Calculations with PBE in Quantum ESPRESSO provided the gap between filled and empty levels and defect formation energy of 17 selenium vacancies, which are listed in the table below.

| crystal | crystal structure | defect | gap between filled and empty levels (eV) | defect formation energy (eV) |
|---|---|---|---|---|
| Zn2SeS | P-4m2 | Se vacancy, −1% biaxial strain in the (001) plane, cell of 31 atoms | 1.71 | 3.2 |
| Cd2SeS | P-4m2 | Se vacancy, cell of 31 atoms | 1.07 | 2.6 |
| Cs2Se5 | P2_12_12_1 | Se vacancy (site 5 of 5), cell of 27 atoms | 1.04 | -0.7 |
| Li2Se | Immm | Se vacancy, +0.5% biaxial strain in the (110) plane, cell of 23 atoms | 1.09 | 0.7 |
| ZnCd2HgSe4 | P3m1 | Se vacancy (next to 1 Cd and 3 Hg), cell of 31 atoms | 0.82 | 1.4 |
| Zn4Te2SeS | Amm2 | Se vacancy, cell of 31 atoms | 1.06 | 3.0 |
| ZnSe | wurtzite | Se vacancy, +2% biaxial strain in the (0001) plane, cell of 35 atoms | 1.25 | 3.4 |
| Ga2Cu2Se3S | C2 | Se vacancy (site 1 of 2), cell of 31 atoms | 0.43 | 2.3 |
| PbSe | rock salt | Se vacancy, cell of 31 atoms | 0.00 | 1.1 |
| Sc4Te3Se3 | – | Se vacancy (6-fold site), sheet, cell of 19 atoms | 0.26 | 3.9 |
| SnSe2 | – | Se vacancy, sheet, cell of 35 atoms | 0.00 | 0.6 |
| ZrSeS | Imma | Se vacancy, cell of 23 atoms | 0.00 | 2.4 |
| As4Se3S3 | – | Se vacancy (site 3 of 3), sheet, cell of 29 atoms | 0.99 | 1.0 |
| HgCdSe2 | P3m1 | Se vacancy (next to 1 Cd and 3 Hg), cell of 35 atoms | 0.51 | 1.4 |
| ZnCd5Se5S | Pm | Se vacancy (site 4 of 5), cell of 23 atoms | 0.80 | 2.6 |
| ZnHg2SeS2 | P3m1 | Se vacancy, cell of 23 atoms | 0.46 | 1.2 |
| LiPSe2 | Cc | Se vacancy (2-fold site), +2.4% biaxial strain in the (100) plane, cell of 31 atoms | 0.95 | 1.0 |

The highest defect formation energy in the table belongs to the Se vacancy in Sc4Te3Se3 (3.9 eV), the lowest to the Se vacancy in Cs2Se5 (-0.7 eV). Here the gap between filled and empty levels varies without clear regard to the defect formation energy. Only neutral defects are considered, and their energies assume atoms exchanged with the pure elements.